## Crystals of space group P6/mmm and their density and volume per atom

This table covers density and volume per atom for 13 crystals of space group P6/mmm. The numbers come from calculations. They were run in the unnamed plane-wave code with PBE. The mean atomic mass comes straight from the chemical formula. It is not part of the calculations.

| crystal | density (g/cm³) | mean atomic mass (u) | volume per atom (Å³) |
|---|---|---|---|
| Zn2BeSe3 | 3.6 | 62.8 | 28.78 |
| Ca2SeI2 | 2.8 | 82.6 | 48.37 |
| Sn2TeO2 | 5.7 | 79.4 | 22.95 |
| HfN | 7.9 | 96.2 | 20.26 |
| BaCd3Se4 | 5.5 | 98.8 | 29.61 |
| Sc3Re | 6.6 | 80.3 | 20.29 |
| GaCo | 7.3 | 64.3 | 14.64 |
| K3H | 0.8 | 29.6 | 65.38 |
| RuRe4W | 18.7 | 171.6 | 15.27 |
| AlCo2 | 6.7 | 48.3 | 11.93 |
| Cs2H3 | 2.2 | 53.8 | 41.47 |
| Rb2Re | 6.4 | 119.0 | 30.96 |
| HfF5 | 5.6 | 45.6 | 13.52 |

The top value of the volume per atom belongs to K3H: 65.38 Å³. The bottom value belongs to AlCo2: 11.93 Å³. There is an inverse trend here. Where the density is higher, the volume per atom is mostly smaller. An exception is HfN compared with HfF5. Its density is higher: 7.9 g/cm³ versus 5.6 g/cm³. Its volume per atom is larger: 20.26 Å³ versus 13.52 Å³. The atoms of HfN take up more room than those of HfF5. Still, HfN is denser. Its mean atomic mass is 96.2 u. For HfF5 it is 45.6 u. Density is mean atomic mass divided by volume per atom. So this difference in mass explains the result. Volumes from PBE tend to be a little too large. Densities are then a little too low.